Calculated minimum optical phonon frequency and elastic constant C13 of crystals that contain germanium

The following minimum optical phonon frequency and elastic constant C13 of 13 crystals that contain germanium come from calculations I ran in CP2K with LDA.

```
crystal,structure,min. optical phonon at Γ (cm⁻¹),C13 (GPa)
GeSnBi2Te5,R3m,26.95,23
ZrGeO4,I-4m2,154.24,143
ScGeBiTe4,R3m,33.21,28
Si3Ge,R-3m,33.48,41
Ge2Sn2TeSe3,P4/mmm,-108.10,9
Ge7C,P3m1,53.87,34
Ge7C,R3,84.54,44
Si5Ge3Sn2,R3m,35.72,47
GeBi2Se4,R3m,38.43,23
GeC,wurtzite,162.09,45
MoSiGe,I4mm,198.30,94
GeBi2Te3S,R3m,38.30,30
Ge5Sn2C,R3m,44.99,33
```

At the top end of elastic constant C13 is ZrGeO4 with 143 GPa. At the bottom end is Ge2Sn2TeSe3 with 9 GPa. Where the minimum optical phonon frequency is higher, the elastic constant C13 tends to be higher too. Ge7C (P3m1) goes against this. Its minimum optical phonon frequency is higher than that of Si5Ge3Sn2 (53.87 cm⁻¹ against 35.72 cm⁻¹), yet its elastic constant C13 is lower (34 GPa against 47 GPa). I find a mean elastic constant C13 of 22 GPa for the 4 crystals that contain tellurium and of 56 GPa for the remainder. The phonon table uses negative numbers for imaginary frequencies. I read any such value as a sign that this form of the structure is not stable.